We compute the volume per atom and formation energy of 8 crystals of space group R3m with PBEsol, using CP2K, and collect the results in the table below. The mean atomic mass does not come from the calculations but follows directly from the formula.

```
crystal,volume per atom (Å³),mean atomic mass (u),formation energy (eV/atom)
ZrSiC2,13.28,36,0.024
Zn4CdTeS4,22.27,63,-0.668
GeSnPCl,23.47,64,-0.326
AlIn3SbAs3,29.09,90,-0.158
Zn2CdHgSe4,25.87,95,-0.491
Pd5GePb,17.32,116,-0.121
Zn2CdHgTe4,31.84,119,-0.438
Cd4HgTe5,34.99,129,-0.463
```

The mean atomic mass and the volume per atom follow a common trend: where the mean atomic mass is higher, the volume per atom is usually larger too. The trend does not hold for Pd5GePb and GeSnPCl. Although the mean atomic mass of Pd5GePb is higher (116 u against 64 u), its volume per atom is smaller (17.32 Å³ against 23.47 Å³).